### Overview of crystals that contain iron with calculated density and volume per atom

The table lists the density and volume per atom of 9 crystals that contain iron, calculated with rev-vdW-DF2 in CP2K. The mean atomic mass in the table follows from the formula and is not a calculated result.

| crystal | mean atomic mass (u) | density (g/cm³) | volume per atom (Å³) |
|---|---|---|---|
| FeO4 (C2/c) | 24 | 2.956 | 13.5 |
| FeCoSi4 (R-3m) | 38 | 4.869 | 12.9 |
| BaFe2P2 (I4/mmm) | 62 | 5.754 | 17.9 |
| YFe2Si2 (I4/mmm) | 51 | 5.762 | 14.8 |
| FeAsS (P2_1/c) | 54 | 6.220 | 14.5 |
| ZrFe2Si2 (I4/mmm) | 52 | 6.290 | 13.7 |
| SrFe2As2 (I4/mmm) | 70 | 6.383 | 18.2 |
| FeAs2 (Pnnm) | 69 | 7.356 | 15.5 |
| LuFe2Si2 (I4/mmm) | 69 | 7.972 | 14.3 |

The largest volume per atom belongs to SrFe2As2 (18.2 Å³), the smallest to FeCoSi4 (12.9 Å³). Ranking the crystals by mean atomic mass and by volume per atom gives broadly similar orders, with a higher mean atomic mass usually meaning a larger volume per atom. LuFe2Si2 departs from this tendency: its mean atomic mass is higher than that of YFe2Si2 (69 u against 51 u), yet its volume per atom is smaller (14.3 Å³ against 14.8 Å³). A close match in mean atomic mass (70 u for SrFe2As2, 69 u for LuFe2Si2) comes with a clear difference in volume per atom (18.2 Å³ for SrFe2As2, 14.3 Å³ for LuFe2Si2).